### Films with (10-10) faces that contain zinc compared by surface energy and mean nearest-neighbour distance

The values in the following table, the surface energy and mean nearest-neighbour distance of 7 films with (10-10) faces that contain zinc, were obtained from SevenNet-0 calculations in SevenNet 0.13.0.

```json
[
  {"crystal": "MgZn2(10-10)", "crystal structure": "P6_3/mmc", "film": "4.5 Å", "surface energy (J/m²)": 0.76, "mean nearest-neighbour distance (Å)": 2.73},
  {"crystal": "ZnGaAu(10-10)", "crystal structure": "P-62m", "film": "18.8 Å", "surface energy (J/m²)": 0.57, "mean nearest-neighbour distance (Å)": 2.68},
  {"crystal": "Zn2SeS(10-10)", "crystal structure": "P6_3mc", "film": "10.3 Å", "surface energy (J/m²)": 0.43, "mean nearest-neighbour distance (Å)": 2.33},
  {"crystal": "ZnS(10-10)", "crystal structure": "P6_3mc", "film": "7.7 Å", "surface energy (J/m²)": 0.76, "mean nearest-neighbour distance (Å)": 2.24},
  {"crystal": "MgZnO2(10-10)", "crystal structure": "R-3m", "film": "3.5 Å", "surface energy (J/m²)": 1.43, "mean nearest-neighbour distance (Å)": 1.99},
  {"crystal": "Mg3Zn2CdO6(10-10)", "crystal structure": "P31m", "film": "14.9 Å", "surface energy (J/m²)": 1.07, "mean nearest-neighbour distance (Å)": 1.98},
  {"crystal": "ZnO(10-10)", "crystal structure": "wurtzite", "film": "11.2 Å", "surface energy (J/m²)": 0.83, "mean nearest-neighbour distance (Å)": 1.95}
]
```

On the whole, the mean nearest-neighbour distance is smaller where the surface energy is higher, although the rule is not strict. MgZn2(10-10) and Zn2SeS(10-10) provide a counterexample. The surface energy of MgZn2(10-10) is higher (0.76 J/m² against 0.43 J/m²), but the mean nearest-neighbour distance of MgZn2(10-10) is larger (2.73 Å against 2.33 Å).